Calculated Poisson's ratio and volume per atom of crystals of space group P2

The Poisson's ratio and volume per atom listed here for 16 crystals of space group P2 are calculated values (PET-OMat-S, UPET 0.3.1).

```
crystal       Poisson's ratio  volume per atom (Å³)
ZnAgAuGeTe4              0.33                  31.2
CdHgTeS                  0.30                  28.3
NiAuSn6Bi2               0.38                  26.0
MgZn2CdSe2S2             0.32                  24.1
CrMoSb4                  0.24                  23.4
Ti2Al5Ag                 0.36                  16.6
HfTiSi2Ge2               0.22                  16.2
Hf2WGeO8                 0.41                  14.3
HfMn3Fe3Ge6              0.24                  14.0
WMoSi4                   0.24                  13.6
ZrHfTiMoO8               0.39                  13.5
Co3Ir4Ru                 0.22                  13.2
HfTi2SnO8                0.38                  13.0
HfTi2MoO8                0.38                  12.8
MgMnW2O8                 0.29                  11.8
Co2WMoO8                 0.32                  11.3
```

If the table is split, the 6 crystals that contain oxygen come to a mean Poisson's ratio of 0.36, the rest to 0.28. No consistent trend links Poisson's ratio and volume per atom in these data.